**A table of formation energy and lattice parameter a for crystals of the Cu3Au type**

Below are the formation energy and lattice parameter a of 6 crystals of the Cu3Au type, obtained from SevenNet-l3i5 calculations in SevenNet 0.13.0. The mean atomic mass is independent of the calculations, being determined by the formula.

| crystal | mean atomic mass (u) | formation energy (eV/atom) | a (Å) |
|---|---|---|---|
| Pd3Pt | 129 | -0.027 | 3.955 |
| NbZn3 | 72 | -0.174 | 3.948 |
| Ni3Ge | 62 | -0.284 | 3.567 |
| Ni3Sb | 74 | -0.158 | 3.724 |
| VPt3 | 159 | -0.453 | 3.926 |
| CdPt3 | 174 | -0.197 | 4.048 |

No crystal in the table exceeds CdPt3 in lattice parameter a, at 4.048 Å, and none falls below Ni3Ge, at 3.567 Å. Ordered by lattice parameter a, the crystals fall roughly into the same order of mean atomic mass.

Compared with VPt3, Pd3Pt has a larger lattice parameter a (3.955 Å against 3.926 Å) but a lower mean atomic mass (129 u against 159 u), contrary to the trend. The lattice parameter a is 3.955 Å for Pd3Pt and 3.948 Å for NbZn3, nearly equal, whereas the mean atomic mass is clearly different at 129 u and 72 u respectively.